### Crystals of space group Fm-3m that contain tungsten: transverse speed of sound, Poisson's ratio and lattice parameter a

The table below gives the transverse speed of sound, Poisson's ratio and lattice parameter a of 7 crystals of space group Fm-3m that contain tungsten, calculated with EAM in LAMMPS 22 Jul 2025.

```
crystal,transverse speed of sound (km/s),Poisson's ratio,a (Å)
Fe3W,2.883,0.323,5.8107
FeW3,2.723,0.287,6.1980
WMo3,3.257,0.308,6.3175
W3Mo,2.952,0.284,6.3357
TaW3,2.640,0.298,6.3854
Ta3W,2.179,0.332,6.5220
Pd7W,1.773,0.390,7.8687
```

Here transverse speed of sound and lattice parameter a tend to go in opposite directions: where the transverse speed of sound is higher, the lattice parameter a is mostly smaller. A counterexample is WMo3, which has a higher transverse speed of sound than Fe3W (3.257 km/s against 2.883 km/s) and still a lattice parameter a that is larger (6.3175 Å against 5.8107 Å). The highest transverse speed of sound in the table belongs to WMo3, at 3.257 km/s, and the lowest to Pd7W, at 1.773 km/s.